## A table of volume per atom and degree of spin polarisation near the Fermi level for crystals of space group Cmmm

To get a feel for how such data can be read, we start from a table of 7 crystals of space group Cmmm. Their volume per atom and degree of spin polarisation near the Fermi level were calculated with PBEsol in SIESTA.

\begin{tabular}{lrr}
\hline
crystal & volume per atom (Å³) & degree of spin polarisation (\%) \\
\hline
ZrV3N4 & 9.42 & 27 \\
MnAg3 & 16.19 & 41 \\
MnZn3 & 12.95 & 42 \\
VGaSe4 & 22.26 & 51 \\
Fe2Ni2O & 10.54 & 59 \\
VFeO4 & 9.15 & 67 \\
FeNiF4 & 11.52 & 100 \\
\hline
\end{tabular}

The degree of spin polarisation near the Fermi level and the volume per atom do not seem to follow each other in any clear way for the crystals listed. Among the crystals listed, 3 contain iron. Their degree of spin polarisation near the Fermi level averages 75 %, compared with 40 % for the others. If we sort the table by degree of spin polarisation near the Fermi level, FeNiF4 comes out on top with 100 %, and ZrV3N4 sits at the bottom with 27 %.